Calculations with PBEsol in FLEUR MaX-R8.1 were carried out for 9 crystals that contain oxygen, and the resulting net spin moments per atom are collected in the table. Structural relaxation was done separately with r2SCAN, and the relaxed structures were used as input. No calculation is needed for the mean atomic mass, which is fixed by the formula of each crystal.

\begin{tabular}{lrr}
\hline
crystal & mean atomic mass (u) & net moment per atom (μB) \\
\hline
NaNiO2 (C2/m) & 28 & 0.25 \\
VO2 (P4\_2/mnm) & 28 & 0.33 \\
TiNiO3 (R-3) & 31 & 0.40 \\
La2AlFeO6 (Fm-3m) & 46 & 0.50 \\
CrO2 (P4\_2/mnm) & 28 & 0.67 \\
CrAuO2 (R-3m) & 70 & 0.75 \\
MnWO4 (P2/c) & 50 & 0.83 \\
Li3Fe3PdO8 (R-3m) & 28 & 0.96 \\
MgFeO2 (P4/mmm) & 28 & 1.00 \\
\hline
\end{tabular}

The largest net spin moment per atom in the table is found for MgFeO2 (1.00 μB), and the smallest net spin moment per atom for NaNiO2 (0.25 μB). When net spin moment per atom is compared with mean atomic mass, no clear pattern is found for these crystals. The mean net spin moment per atom is 0.82 μB for the 3 crystals that contain iron and 0.54 μB for all others in the table.